Listed below are the band gaps of 7 crystals that contain oxygen, as calculated using WC and the FLEUR code. Structural relaxation had been carried out beforehand using r2SCAN. Only the mean atomic mass is taken directly from the formula rather than from the calculations.

```
crystal	structure	mean atomic mass (u)	band gap (eV)
Ti3VO8	Cmmm	26.9	0.00
VO2	rutile	27.6	0.00
NaCuO2	Cmcm	29.6	0.40
MgCu3O4	Pm-3m	34.9	0.00
SrO2	Cmcm	39.9	2.62
K2TaNbO6	Fm-3m	44.8	1.79
Ti2SnPbO6	P4/mmm	51.8	1.24
```

There is a tendency for the mean atomic mass to increase along with the band gap: crystals with a larger band gap mostly have a higher mean atomic mass. An exception is SrO2: its band gap (2.62 eV) is larger than that of Ti2SnPbO6 (1.24 eV), yet its mean atomic mass (39.9 u) is lower than that of Ti2SnPbO6 (51.8 u).

With WC, calculated band gaps are typically lower than their measured counterparts.